The 13 crystals that contain silicon in the table were treated with MACE-MPA-0 in MACE, and their mean nearest-neighbour distance and formation energy are given as calculated. Unlike the other columns, the mean atomic mass comes from the formula, not from the calculations.

| crystal | structure | mean nearest-neighbour distance (Å) | mean atomic mass (u) | formation energy (eV/atom) |
|---|---|---|---|---|
| Ru2SiGe | Pmc2_1 | 2.48 | 75.7 | −0.4193 |
| Si2CN4 | Aea2 | 1.50 | 17.7 | −0.7313 |
| VWSi2Ge2 | P4mm | 2.58 | 72.7 | −0.2037 |
| Si2SnO6 | C2 | 1.67 | 30.1 | −2.4714 |
| TiCoSi4 | Amm2 | 2.41 | 36.5 | −0.2746 |
| HfSi2SnO8 | Imm2 | 1.82 | 40.1 | −2.6269 |
| SiGeO4 | Pmmm | 1.83 | 27.5 | −2.2473 |
| GeSiC2 | R3m | 1.78 | 31.2 | 0.2743 |
| Si6GeSn | Pm | 2.40 | 45.0 | 0.0677 |
| Mg2SiSn2O8 | C2/m | 1.93 | 34.0 | −2.2241 |
| HfSiSe4 | I4_1/amd | 2.37 | 87.1 | −0.6825 |
| Si2PbN4 | Cc | 1.80 | 45.6 | −0.2168 |
| Ti4SiGe | P-6m2 | 2.61 | 48.7 | −0.5825 |

Ti4SiGe has the largest mean nearest-neighbour distance in the table, at 2.61 Å, and Si2CN4 the smallest, at 1.50 Å. Ordered by mean nearest-neighbour distance, the crystals fall roughly into the same order of mean atomic mass. Compared with Si2PbN4, TiCoSi4 has a larger mean nearest-neighbour distance (2.41 Å against 1.80 Å) but a lower mean atomic mass (36.5 u against 45.6 u), contrary to the trend. With a mean nearest-neighbour distance of 2.41 Å, TiCoSi4 nearly matches HfSiSe4 at 2.37 Å, yet the mean atomic mass differs markedly, 36.5 u against 87.1 u.